We use Quantum ESPRESSO 7.5 to calculate, with WC, the density of states near the Fermi level, volume per atom and density of 15 crystals that contain oxygen. The table collects the results.

| crystal | structure | DOS within 0.2 eV of the Fermi level (states/eV per atom) | volume per atom (Å³) | density (g/cm³) |
|---|---|---|---|---|
| WO | Pm-3m | 0.79 | 11.63 | 14.3 |
| TaO | Pm-3m | 0.30 | 12.36 | 13.2 |
| BaTaO3 | cubic perovskite | 0.23 | 13.50 | 9.0 |
| LaCuO3 | cubic perovskite | 0.22 | 11.22 | 7.4 |
| NbO | Pm-3m | 0.38 | 12.34 | 7.3 |
| La3InO | Pm-3m | 0.64 | 25.23 | 7.2 |
| La3GaO | Pm-3m | 0.63 | 24.16 | 6.9 |
| CoO | P4_2/mmc | 1.09 | 9.23 | 6.7 |
| Ga2SeO2 | I4/mmm | 0.19 | 13.29 | 6.3 |
| FeO | rock salt | 0.62 | 9.59 | 6.2 |
| Li2TaZnO4 | P-6m2 | 0.08 | 10.98 | 6.1 |
| Sc3InO | Pm-3m | 0.64 | 16.99 | 5.2 |
| AlGaO3 | cubic perovskite | 0.44 | 9.68 | 5.0 |
| Sc3GaO | Pm-3m | 0.58 | 15.95 | 4.6 |
| Sc3AlO | Pm-3m | 0.64 | 16.34 | 3.6 |

CoO has the highest density of states near the Fermi level in the table, 1.09 states/eV per atom, and Li2TaZnO4 has the lowest density of states near the Fermi level, 0.08 states/eV per atom. Across the table, the volume per atom and the density of states near the Fermi level vary without a clear pattern between them.